Values of maximum gap near the Fermi level and maximum atomic spin moment for point defects in crystals that contain sulfur

Here 9 point defects in crystals that contain sulfur are listed with maximum gap near the Fermi level and maximum atomic spin moment. These values were calculated in GPAW 26.7.0 with PBE. The structures used here come from an earlier relaxation with PBEsol.

```
crystal    crystal structure                                           defect  max. gap near the Fermi level (eV)  max. spin moment of an atom (μB)
GeSeS                     Cc                                         8.33% Sb                                0.55                              0.25
ScInCS                  P3m1                     In vacancy, cell of 35 atoms                                0.62                              0.06
LiHS                  Pmc2_1                                           25% Mn                                0.40                              3.57
KCrAs2S7                  C2                       Te-doped, cell of 33 atoms                                0.46                              2.54
SrB4S7                Pmn2_1                                         7.14% As                                1.25                              0.29
BaB2S4                    Cc  B-on-S antisite (site 1 of 4), cell of 28 atoms                                1.06                              0.11
K2ZrSb2S6                P-3               S-on-Sb antisite, cell of 33 atoms                                0.68                              0.17
BaFe2S4               P6_322                       Ni-doped, cell of 28 atoms                                0.25                              2.69
MnS                     R-3m                      S vacancy, cell of 27 atoms                                0.44                              3.97
```

The maximum gap near the Fermi level ranges from 0.25 eV for Ni-doped BaFe2S4 to 1.25 eV for SrB4S7 with 7.14% As. In most pairs of crystals, the one with the larger maximum gap near the Fermi level has the smaller maximum atomic spin moment. One exception is SrB4S7 with 7.14% As. Its maximum gap near the Fermi level of 1.25 eV exceeds the 0.62 eV of the In vacancy in ScInCS. Its maximum atomic spin moment, 0.29 μB, is nevertheless larger than the 0.06 μB of the In vacancy in ScInCS. The S vacancy in MnS and Ni-doped BaFe2S4 likewise run against the tendency. The maximum gap near the Fermi level of the S vacancy in MnS, 0.44 eV, is larger than that of Ni-doped BaFe2S4, 0.25 eV. The maximum atomic spin moment of the S vacancy in MnS, 3.97 μB, is still larger than that of Ni-doped BaFe2S4, 2.69 μB.